# Calculated formation energy, mean nearest-neighbour distance and band gap of crystals that contain barium

The following table contains the formation energy, mean nearest-neighbour distance and band gap of 8 crystals that contain barium. None of the values are measured. They were obtained from calculations with PBEsol in VASP.

```
crystal,structure,formation energy (eV/atom),mean nearest-neighbour distance (Å),band gap (eV)
K3BaSe2Br,P4/mmm,-1.4703,3.23,1.01
BaPdS3,P6_3/mmc,-0.9896,2.56,0.00
KBa2Bi3O9,P-3m1,-1.7184,2.31,0.00
BaCaNb2O6,Amm2,-2.9432,2.13,0.00
BaZrPb6,P4/mmm,-0.1959,3.34,0.00
BaNb2SnO6,P4/mmm,-2.5132,2.19,0.00
BaInAs,I4_1md,-0.6583,2.94,0.00
Ba2CaGe4PbO12,I4/mmm,-2.0511,2.07,0.00
```

The values of formation energy span the interval between BaCaNb2O6, at −2.9432 eV/atom, and BaZrPb6, at −0.1959 eV/atom. A higher formation energy usually goes together with a larger mean nearest-neighbour distance in this table. Not every pair follows this rule. With −0.9896 eV/atom against −1.4703 eV/atom, BaPdS3 has a higher formation energy than K3BaSe2Br, but its mean nearest-neighbour distance is smaller: 2.56 Å compared with 3.23 Å. The 4 crystals that contain oxygen have a mean formation energy of −2.3065 eV/atom, compared with −0.8285 eV/atom for the others.